# Crystals that contain selenium: calculated band gap, effective electron mass and density

The following table summarizes calculated band gap, effective electron mass and density for 11 crystals that contain selenium. The calculations employed PBEsol as implemented in VASP.

| crystal | band gap (eV) | electron mass (mₑ) | density (g/cm³) |
|---|---|---|---|
| Zn2CdSe3 (Cmc2_1) | 0.96 | 0.1 | 5.48 |
| MgZn2CdSe2S2 (Cm) | 1.55 | 0.1 | 4.41 |
| ZnCd3Se4 (P3m1) | 0.55 | 0.1 | 5.58 |
| Na5InSe4 (P2_1/m) | 1.41 | 0.2 | 3.51 |
| Al3AuAs2Se2 (P-4m2) | 0.45 | 0.1 | 5.18 |
| Mg2Cd4HgSe7 (R3m) | 0.31 | 0.1 | 5.35 |
| K4Li4Se3S (I4mm) | 2.69 | 0.3 | 2.71 |
| MgZn5Se6 (R3) | 1.42 | 0.1 | 4.95 |
| LaYAl2Se6 (R32) | 0.66 | 0.8 | 5.50 |
| CsBiSe2 (R-3m) | 0.99 | 0.2 | 6.27 |
| Mg2Zn2Te2SeS (Pm) | 1.09 | 0.2 | 4.31 |

The largest band gap in the table, 2.69 eV, belongs to K4Li4Se3S, and the smallest, 0.31 eV, to Mg2Cd4HgSe7. In general, the density is lower where the band gap is larger, although the relation is not strict. A counterexample is given by CsBiSe2 and Al3AuAs2Se2. With a band gap of 0.99 eV, CsBiSe2 exceeds Al3AuAs2Se2 (0.45 eV) in this respect, but its density, 6.27 g/cm³, is higher than the 5.18 g/cm³ found for Al3AuAs2Se2. Similarly, MgZn2CdSe2S2 and Na5InSe4 depart from the trend: although the band gap of MgZn2CdSe2S2 is larger (1.55 eV compared with 1.41 eV), its density is higher (4.41 g/cm³ versus 3.51 g/cm³). Separating the 3 crystals that contain sulfur from the rest gives mean band gap values of 1.78 eV and 0.84 eV, respectively. With band gap values of 1.41 eV and 1.42 eV, Na5InSe4 and MgZn5Se6 are nearly matched, yet their density is 3.51 g/cm³ and 4.95 g/cm³, respectively.

Calculations at the PBEsol level generally yield band gaps that are smaller than the experimental values.